## Computed effective electron mass and mean nearest-neighbour distance for crystals that contain aluminium

The following table presents calculated values of the effective electron mass and mean nearest-neighbour distance for 10 crystals that contain aluminium. The calculations were performed in CP2K 2026.2 with LDA. The mean atomic mass requires no calculation. It is obtained from the formula of each crystal.

| crystal | structure | electron mass (mₑ) | mean nearest-neighbour distance (Å) | mean atomic mass (u) |
|---|---|---|---|---|
| Al3Ga2In3As8 | Pm | 0.04 | 2.47 | 72.76 |
| Al5BiSb4 | R3m | 0.32 | 2.65 | 83.09 |
| AlPO4 | Pnma | 0.48 | 1.57 | 20.33 |
| Mg2AlAgSe4 | I-42m | 0.15 | 2.45 | 62.42 |
| AlIn3P4 | Amm2 | 0.09 | 2.44 | 61.92 |
| Sc2AlIn2N5 | Imm2 | 0.36 | 2.17 | 41.66 |
| Al2O3 | C2/m | 0.39 | 1.77 | 20.39 |
| AlCuF4 | P-43m | 0.51 | 1.73 | 27.75 |
| AlB3N4 | P-6m2 | 0.80 | 1.54 | 14.43 |
| Al3Ga2InN6 | Cm | 0.24 | 1.91 | 34.94 |

The largest effective electron mass in the table belongs to AlB3N4, at 0.80 mₑ, while the smallest is that of Al3Ga2In3As8, at 0.04 mₑ. The mean nearest-neighbour distance and the effective electron mass tend to move in opposite directions: crystals with a larger mean nearest-neighbour distance mostly show a smaller effective electron mass. The tendency does not hold for Al5BiSb4 and AlIn3P4. The mean nearest-neighbour distance is 2.65 Å for Al5BiSb4 and 2.44 Å for AlIn3P4, but the effective electron mass of Al5BiSb4, 0.32 mₑ, is larger than the 0.09 mₑ of AlIn3P4. AlPO4 and AlB3N4 have nearly the same mean nearest-neighbour distance (1.57 Å and 1.54 Å), yet their effective electron mass differs clearly (0.48 mₑ against 0.80 mₑ).